We calculated the Fermi velocity and density of states near the Fermi level of 7 crystals with the zinc-blende structure with r2SCAN in Quantum ESPRESSO and list the results below. Before these calculations, the geometries were relaxed with PBE. The mean atomic mass is not a calculated result but follows directly from the chemical formula.

\begin{tabular}{lrrr}
\hline
crystal & mean Fermi velocity (×10⁵ m/s) & DOS within 0.2 eV of the Fermi level (states/eV per atom) & mean atomic mass (u) \\
\hline
FeSi & 4.87 & 0.93 & 41.97 \\
WC & 4.23 & 0.53 & 97.93 \\
MoN & 3.85 & 1.05 & 54.98 \\
NbN & 3.84 & 0.66 & 53.46 \\
MoC & 3.78 & 0.61 & 53.98 \\
TiS & 2.13 & 1.29 & 39.96 \\
VSi & 1.47 & 1.26 & 39.51 \\
\hline
\end{tabular}

Among these crystals, the density of states near the Fermi level is highest for TiS (1.29 states/eV per atom) and lowest for WC (0.53 states/eV per atom). The density of states near the Fermi level broadly decreases as the mean atomic mass increases across the table.

Compared with NbN, MoN has a higher mean atomic mass (54.98 u against 53.46 u) but a higher density of states near the Fermi level (1.05 states/eV per atom against 0.66 states/eV per atom), contrary to the trend. MoN and MoC have nearly the same mean atomic mass, 54.98 u and 53.98 u, but clearly different values of density of states near the Fermi level, 1.05 states/eV per atom and 0.61 states/eV per atom.